Crystals that contain vanadium: computed formation energy and density of states near the Fermi level

The table below lists the formation energy and density of states near the Fermi level of 13 crystals that contain vanadium, calculated with PBE in CP2K 2026.2.

<table>
<tr><th>crystal</th><th>structure</th><th>formation energy (eV/atom)</th><th>DOS within 0.2 eV of the Fermi level (states/eV per atom)</th></tr>
<tr><td>VBC2</td><td>P3m1</td><td>0.4022</td><td>0.454</td></tr>
<tr><td>VH</td><td>rock salt</td><td>-0.1532</td><td>0.819</td></tr>
<tr><td>VWAs2</td><td>P-3m1</td><td>-0.1598</td><td>0.575</td></tr>
<tr><td>VW4C5</td><td>P-6m2</td><td>-0.2246</td><td>0.317</td></tr>
<tr><td>Zr2NbVSi4</td><td>Pmmm</td><td>-0.3812</td><td>0.621</td></tr>
<tr><td>VPt2Si</td><td>P2_1/m</td><td>-0.4353</td><td>0.777</td></tr>
<tr><td>HfVMoSi6</td><td>P2</td><td>-0.4596</td><td>0.349</td></tr>
<tr><td>VSi2</td><td>P6_222</td><td>-0.4609</td><td>0.584</td></tr>
<tr><td>TaVMoSi6</td><td>P2</td><td>-0.4691</td><td>0.395</td></tr>
<tr><td>TiVMoSi6</td><td>P2</td><td>-0.5135</td><td>0.397</td></tr>
<tr><td>VWCO</td><td>R3m</td><td>-0.7134</td><td>0.461</td></tr>
<tr><td>BaVS3</td><td>P6_3/mmc</td><td>-1.4386</td><td>0.645</td></tr>
<tr><td>TiV3O6</td><td>R3m</td><td>-2.1158</td><td>0.395</td></tr>
</table>

When formation energy is compared with density of states near the Fermi level, no clear pattern is found for these crystals. In terms of density of states near the Fermi level, VH comes out on top with 0.819 states/eV per atom, and VW4C5 at the bottom with 0.317 states/eV per atom.

When only the 3 crystals that contain molybdenum are considered, the mean density of states near the Fermi level is 0.380 states/eV per atom. The rest average 0.565 states/eV per atom. HfVMoSi6 and VSi2 have almost the same formation energy (-0.4596 eV/atom and -0.4609 eV/atom), but clearly differ in density of states near the Fermi level (0.349 states/eV per atom and 0.584 states/eV per atom).